## Films with (110) faces: ionisation energy and band gap

The table lists the ionisation energy and band gap of 8 films with (110) faces, calculated with revPBE in SIESTA. Prior to these calculations, all structures were relaxed with PBEsol.

| crystal | crystal structure | film | ionisation energy (eV) | band gap (eV) |
|---|---|---|---|---|
| HfSiO4(110) | I4_1/amd | 7.0 Å | 7.6 | 4.412 |
| Lu2Si2O7(110) | C2/m | 15.8 Å | 6.3 | 4.416 |
| CdGeP2(110) | I-42d | 4.0 Å | 5.4 | 1.294 |
| GaP(110) | zinc blende | 7.7 Å | 5.2 | 1.277 |
| InAs(110) | zinc blende | 8.6 Å | 4.8 | 1.083 |
| InSb(110) | zinc blende | 6.9 Å | 4.4 | 0.235 |
| ScInN2(110) | P4/mmm | 4.6 Å | 3.6 | 0.188 |
| ScN(110) | rock salt | 9.5 Å | 2.8 | 0.409 |

With 4.416 eV, Lu2Si2O7(110) has the largest band gap of all entries, whereas the band gap of ScInN2(110), 0.188 eV, is the smallest. A larger band gap is, for most entries, accompanied by a higher ionisation energy. The trend does not hold for Lu2Si2O7(110) and HfSiO4(110). Although the band gap of Lu2Si2O7(110), 4.416 eV, is larger than that of HfSiO4(110), 4.412 eV, the ionisation energy of Lu2Si2O7(110) (6.3 eV) is lower than that of HfSiO4(110) (7.6 eV). For the crystals that contain indium, 3 in number, the band gap averages 0.502 eV. The others average 2.362 eV.